Computed density, formation energy and lattice parameter a of selected crystals of space group Pmc2_1

The density, formation energy and lattice parameter a of 7 crystals of space group Pmc2_1 were obtained from PET-OMat-S+D3(BJ) calculations performed with UPET and are collected in the table. The mean atomic mass is not a result of the calculations but follows directly from the chemical formula.

| crystal | density (g/cm³) | formation energy (eV/atom) | mean atomic mass (u) | a (Å) |
|---|---|---|---|---|
| AlInP2 | 3.7 | -0.378 | 51 | 3.99 |
| GaInN2 | 6.5 | -0.305 | 53 | 3.36 |
| Zn2SeS | 4.8 | -0.757 | 60 | 3.89 |
| GaInP2 | 4.5 | -0.279 | 62 | 3.99 |
| SbAs3Se6 | 5.6 | -0.133 | 82 | 3.80 |
| GaInAs2 | 5.4 | -0.213 | 84 | 4.15 |
| GaInSb2 | 5.6 | -0.047 | 107 | 4.47 |

The highest formation energy in the table is found for GaInSb2 (-0.047 eV/atom), and the lowest for Zn2SeS (-0.757 eV/atom). Crystals with a higher mean atomic mass tend to have a higher formation energy as well. Not every pair fits. For Zn2SeS the mean atomic mass is 60 u and the formation energy is -0.757 eV/atom. For AlInP2 they are 51 u and -0.378 eV/atom. The formation energy of Zn2SeS is lower, although its mean atomic mass is higher. For the 4 entries that contain gallium, the formation energy averages -0.211 eV/atom. The remaining entries average -0.423 eV/atom.